This table covers 14 crystals of space group Pm-3m that contain oxygen and gives mean nearest-neighbour distance and effective hole mass for each. The values come from PBEsol calculations run in Quantum ESPRESSO 7.5.

```
crystal	mean nearest-neighbour distance (Å)	hole mass (mₑ)
Li3BrO	2.131	1.0
Hf3TiO8	2.133	0.7
ZrHf3O8	2.180	0.7
CaZn3O4	2.202	0.8
Li8Te3O	2.394	0.6
Na3AuO	2.465	0.6
Ca4SO3	2.526	0.7
Ca4SeO3	2.574	0.6
Ca4S3O	2.736	0.7
Sr4SeO3	2.749	0.6
Ca4Se3O	2.838	0.6
Rb3BrO	2.946	0.9
Ba4S3O	3.096	1.2
Ba4Se3O	3.191	1.2
```

The mean nearest-neighbour distance of Ba4Se3O is the largest here, at 3.191 Å. That of Li3BrO is the smallest, at 2.131 Å. No clear link between mean nearest-neighbour distance and effective hole mass appears here.